Table of density, volume per atom and formation energy: crystals that contain mercury

Below are calculated values of the density, volume per atom and formation energy for 18 crystals that contain mercury. The method throughout was PBE, run in VASP. Unlike the other columns, the mean atomic mass is not a computed quantity but follows from the formula.

\begin{tabular}{lrrrr}
\hline
crystal & mean atomic mass (u) & density (g/cm³) & volume per atom (Å³) & formation energy (eV/atom) \\
\hline
Ca2Hg3Si (R-3m) & 118.3 & 8.045 & 24.424 & -0.2178 \\
Ag5Hg (P3m1) & 123.3 & 10.905 & 18.779 & 0.0356 \\
CsRbHgPdI6 (I-4m2) & 128.7 & 4.837 & 44.180 & -0.8843 \\
BaHg2TeC (P3m1) & 135.6 & 8.169 & 27.569 & 0.2044 \\
Cd2HgTe2Se (P3m1) & 126.6 & 6.129 & 34.299 & -0.3872 \\
ZnCdHg4Te4S2 (P3m1) & 129.6 & 6.692 & 32.148 & -0.2289 \\
Hg5Se2S3 (R3m) & 125.7 & 7.322 & 28.511 & -0.1466 \\
Cd3HgTe4 (R3m) & 131.0 & 5.976 & 36.406 & -0.3834 \\
NiHgAsBr (P3m1) & 103.5 & 7.157 & 24.022 & -0.1497 \\
HgPbSeS (R3m) & 129.7 & 8.325 & 25.872 & -0.2530 \\
CdHg4Te4S (Imm2) & 145.7 & 7.017 & 34.486 & -0.2183 \\
Cd3Hg3Se2S4 (P3m1) & 102.1 & 6.101 & 27.788 & -0.3809 \\
RbHgBr3 (cubic perovskite) & 105.2 & 4.847 & 36.026 & -1.0270 \\
Hg3Bi2 (Pn-3m) & 203.9 & 9.400 & 36.027 & 0.2218 \\
CdHg4Se4S (Imm2) & 126.3 & 7.032 & 29.816 & -0.2751 \\
CdHg3Te4 (P-43m) & 153.1 & 6.920 & 36.731 & -0.2350 \\
Cd3Hg2SeS4 (R3m) & 94.6 & 5.776 & 27.184 & -0.4258 \\
HgPbTeS (R3m) & 141.9 & 6.552 & 35.952 & -0.1497 \\
\hline
\end{tabular}

Formation energy and density broadly go together here: a higher formation energy usually comes with a higher density. It does not hold for HgPbTeS against HgPbSeS: formation energy -0.1497 eV/atom against -0.2530 eV/atom, but density 6.552 g/cm³ against 8.325 g/cm³, so the density of HgPbTeS is lower.

Likewise for ZnCdHg4Te4S2 and CdHg4Se4S, where ZnCdHg4Te4S2 has the higher formation energy of the two at -0.2289 eV/atom (against -0.2751 eV/atom for CdHg4Se4S) but a density of 6.692 g/cm³, which is lower than the 7.032 g/cm³ found for CdHg4Se4S. Formation energy runs from -1.0270 eV/atom for RbHgBr3 up to 0.2218 eV/atom for Hg3Bi2. These results do not establish that each crystal can be made. Some have only ever been proposed on paper.